For 13 films that contain nitrogen, the minimum direct gap and ionisation energy were calculated with LDA in VASP 6.6.1 and are given below. Geometries were taken from a prior relaxation with PBE.

```
crystal         crystal structure                    film  minimum direct gap (eV)  ionisation energy (eV)
GaAlN2(11-20)                P3m1                   4.8 Å                     1.46                   5.763
Sc4InN5(001)                 I4/m                   9.1 Å                     1.07                   4.296
B7P5N2(110)                     –  11 Å, N at the surface                     0.81                   5.242
AlN(0001)                P6_3/mmc                   6.3 Å                     3.80                   5.726
InAlN2(010)                Pmc2_1                  17.4 Å                     1.07                   5.431
SrMg2N2(11-20)              P-3m1                   7.3 Å                     0.66                   3.644
GaInN2(010)                Pmc2_1                   5.9 Å                     0.92                   5.510
Ca3BN3(110)                P4/mmm                  12.6 Å                     0.68                   3.082
AlB2N3(100)                  Imm2                   8.2 Å                     2.57                   5.956
Y2ScInN4(100)               I-4m2                  12.0 Å                     1.10                   4.027
AlIn5N6(10-10)               P31m                  15.8 Å                     0.45                   5.683
GaN(110)              zinc blende                   8.0 Å                     1.47                   6.049
B2PN(11-20)                   R3m                   5.8 Å                     1.10                   5.577
```

Where the ionisation energy is higher, the minimum direct gap is usually larger too. The trend does not hold for AlIn5N6(10-10) compared with Y2ScInN4(100). With an ionisation energy of 5.683 eV against 4.027 eV, AlIn5N6(10-10) still has the smaller minimum direct gap, 0.45 eV against 1.10 eV. A similar ionisation energy does not imply a similar minimum direct gap: GaAlN2(11-20) has 5.763 eV and 1.46 eV, AlN(0001) has 5.726 eV and 3.80 eV. GaN(110) has the highest ionisation energy in the table (6.049 eV), and Ca3BN3(110) has the lowest ionisation energy (3.082 eV).